Computed density, volume per atom and band gap for crystals that contain titanium

Listed below are the density, volume per atom and band gap of 13 crystals that contain titanium, as calculated in SIESTA 5.4.2 with BLYP. Whereas the other quantities were calculated, the mean atomic mass is fixed by the chemical formula. The present calculations say nothing about whether each crystal can be synthesised, and certain of them exist only on paper.

```json
[
  {"crystal": "ZrTiO4 (I4_1/amd)", "mean atomic mass (u)": 33.8, "density (g/cm³)": 4.35, "volume per atom (Å³)": 12.9, "band gap (eV)": 3.23},
  {"crystal": "MgTi2O5 (Cmcm)", "mean atomic mass (u)": 25.0, "density (g/cm³)": 3.44, "volume per atom (Å³)": 12.1, "band gap (eV)": 2.74},
  {"crystal": "PbTiO3 (Amm2)", "mean atomic mass (u)": 60.6, "density (g/cm³)": 7.28, "volume per atom (Å³)": 13.8, "band gap (eV)": 2.56},
  {"crystal": "ZrTiO4 (P-4m2)", "mean atomic mass (u)": 33.8, "density (g/cm³)": 4.96, "volume per atom (Å³)": 11.3, "band gap (eV)": 2.35},
  {"crystal": "Ba2ZrTiO6 (P4/mmm)", "mean atomic mass (u)": 51.0, "density (g/cm³)": 5.81, "volume per atom (Å³)": 14.6, "band gap (eV)": 2.12},
  {"crystal": "SrTiO3 (cubic perovskite)", "mean atomic mass (u)": 36.7, "density (g/cm³)": 4.84, "volume per atom (Å³)": 12.6, "band gap (eV)": 1.77},
  {"crystal": "BaTiO3 (P4mm)", "mean atomic mass (u)": 46.6, "density (g/cm³)": 5.44, "volume per atom (Å³)": 14.2, "band gap (eV)": 1.75},
  {"crystal": "TiAl3 (Imm2)", "mean atomic mass (u)": 32.2, "density (g/cm³)": 3.14, "volume per atom (Å³)": 17.0, "band gap (eV)": 0.00},
  {"crystal": "Ti3TaNbRu5 (Pm)", "mean atomic mass (u)": 92.3, "density (g/cm³)": 9.70, "volume per atom (Å³)": 15.8, "band gap (eV)": 0.00},
  {"crystal": "TiZn (CsCl type)", "mean atomic mass (u)": 56.6, "density (g/cm³)": 5.93, "volume per atom (Å³)": 15.9, "band gap (eV)": 0.00},
  {"crystal": "TiHClO (Pmm2)", "mean atomic mass (u)": 25.1, "density (g/cm³)": 3.02, "volume per atom (Å³)": 13.8, "band gap (eV)": 0.00},
  {"crystal": "TiTaSi2 (Cmmm)", "mean atomic mass (u)": 71.2, "density (g/cm³)": 7.27, "volume per atom (Å³)": 16.3, "band gap (eV)": 0.00},
  {"crystal": "Ti3Ta2Ru5 (P2/m)", "mean atomic mass (u)": 101.1, "density (g/cm³)": 10.63, "volume per atom (Å³)": 15.8, "band gap (eV)": 0.00}
]
```

A mean band gap of 2.06 eV is found for the 8 crystals that contain oxygen, compared with 0.00 eV for the rest of the table. In most cases, a larger volume per atom is accompanied by a smaller band gap. The tendency does not hold for ZrTiO4 (I4_1/amd) and ZrTiO4 (P-4m2). The volume per atom is 12.9 Å³ for ZrTiO4 (I4_1/amd) and 11.3 Å³ for ZrTiO4 (P-4m2), but the band gap of ZrTiO4 (I4_1/amd), 3.23 eV, is larger than the 2.35 eV of ZrTiO4 (P-4m2).